**Calculated estimated Vickers hardness, Poisson's ratio and longitudinal speed of sound of crystals that contain germanium**

This table gives estimated Vickers hardness, Poisson's ratio and longitudinal speed of sound for 13 crystals that contain germanium, all values calculated with MACE-MPA-0 in MACE 0.3.16.

| crystal | estimated Vickers hardness (GPa) | Poisson's ratio | longitudinal speed of sound (km/s) |
|---|---|---|---|
| Ge3Sn5 (P-43m) | 2.05 | 0.353 | 3.3 |
| Si2Ge3Sn2C (Pmm2) | 2.57 | 0.365 | 4.0 |
| SiGe5Sn4 (Imm2) | 3.02 | 0.333 | 3.9 |
| Si3Ge3Sn2 (Pm) | 4.71 | 0.290 | 4.9 |
| Si3Ge3Sn2 (Pc) | 4.72 | 0.290 | 4.9 |
| Si5Ge6Sn (Cm) | 5.39 | 0.280 | 5.3 |
| Si14Ge4SnC (P1) | 5.82 | 0.265 | 6.0 |
| Si9Ge2Sn (P31m) | 7.00 | 0.262 | 6.7 |
| Ge2SnC3 (P3m1) | 10.32 | 0.286 | 6.2 |
| SiGe7Sn2C10 (C2) | 14.91 | 0.268 | 7.3 |
| Ge3Sn3N8 (R-3m) | 15.39 | 0.262 | 6.8 |
| GeSiC2 (P3m1) | 18.78 | 0.209 | 8.7 |
| Si4GeC5 (I-4) | 22.70 | 0.207 | 10.4 |

The longitudinal speed of sound ranges from 3.3 km/s for Ge3Sn5 to 10.4 km/s for Si4GeC5. A higher estimated Vickers hardness tends to go with a higher longitudinal speed of sound.

The tendency does not hold for SiGe5Sn4 and Si2Ge3Sn2C: the estimated Vickers hardness of SiGe5Sn4 is higher (3.02 GPa against 2.57 GPa), while its longitudinal speed of sound is lower (3.9 km/s against 4.0 km/s). Crystals that contain carbon, 6 in number, average a longitudinal speed of sound of 7.1 km/s, the others 5.1 km/s.